Maximum atomic spin moments of crystals of space group P3m1

Here we look at 10 crystals of space group P3m1. Their maximum atomic spin moments were calculated with LDA in SIESTA 5.4.2 and are given in the table. Before these calculations, the structures were relaxed with a different method, PBE+D3(BJ). Note for the mean atomic mass: it comes from the formula alone, not from the calculations.

| crystal | max. spin moment of an atom (μB) | mean atomic mass (u) |
|---|---|---|
| VSnTe4 | 1.8 | 113.3 |
| VSnSe4 | 1.4 | 80.9 |
| VSnS4 | 1.1 | 49.6 |
| V2W2TeSe7 | 0.8 | 95.8 |
| VMoTeSe3 | 0.8 | 85.2 |
| V2Mo2TeS7 | 0.6 | 53.8 |
| V2Pt2TeS7 | 0.5 | 70.3 |
| ZrReMo2S8 | 0.2 | 60.5 |
| TiPt3Se7S | 0.0 | 101.5 |
| ReWSe3S | 0.0 | 106.5 |

The series VSnS4 1.1 μB, VSnSe4 1.4 μB, VSnTe4 1.8 μB swaps one element for the next one down its group, and each step raises the maximum atomic spin moment. We see no clear link between the maximum atomic spin moment and the mean atomic mass among these crystals. If we split the table, the 3 crystals that contain tin come to a mean maximum atomic spin moment of 1.4 μB, compared with 0.4 μB for the others.